**Computed density, mean nearest-neighbour distance, band gap and formation energy, crystals of space group I-4**

The table lists the density, mean nearest-neighbour distance, band gap and formation energy of 15 crystals of space group I-4, calculated with PBE in VASP.

| crystal | density (g/cm³) | mean nearest-neighbour distance (Å) | band gap (eV) | formation energy (eV/atom) |
|---|---|---|---|---|
| YScTa2O8 | 7.2 | 1.96 | 3.84 | −3.1856 |
| LiScZrHfO6 | 5.5 | 2.14 | 3.07 | −3.0605 |
| LuTaSi2O8 | 7.5 | 1.74 | 3.40 | −2.9286 |
| YTaSi2O8 | 6.2 | 1.75 | 3.36 | −2.9003 |
| SrHfTiPbO6 | 7.8 | 2.13 | 2.56 | −2.8558 |
| ZrNbSi2O8 | 5.2 | 1.75 | 0.00 | −2.7524 |
| LiZrHfBiO6 | 7.2 | 2.16 | 2.26 | −2.5777 |
| BaSrCuWO6 | 7.0 | 2.11 | 0.00 | −2.2480 |
| WMoPb2O8 | 7.3 | 1.94 | 2.98 | −1.9049 |
| K2HgSiSe4 | 4.1 | 2.64 | 1.44 | −0.7601 |
| Ta5Nb5Si6 | 9.9 | 2.57 | 0.00 | −0.6534 |
| BaCuSnTe4 | 5.8 | 2.81 | 0.00 | −0.4967 |
| Al2CdTe4 | 4.8 | 2.69 | 1.62 | −0.4669 |
| MgCu2GeTe4 | 5.2 | 2.63 | 0.00 | −0.2677 |
| MgSi2GeP4 | 2.7 | 2.34 | 0.00 | −0.1565 |

Those that contain copper, 3 in all, average 0.00 eV in band gap. The remaining crystals average 2.04 eV. Crystals with a higher formation energy mostly have a smaller band gap. Al2CdTe4 and ZrNbSi2O8 go against it. Although the formation energy of Al2CdTe4 (−0.4669 eV/atom) is higher than that of ZrNbSi2O8 (−2.7524 eV/atom), its band gap (1.62 eV) is larger than the 0.00 eV of ZrNbSi2O8.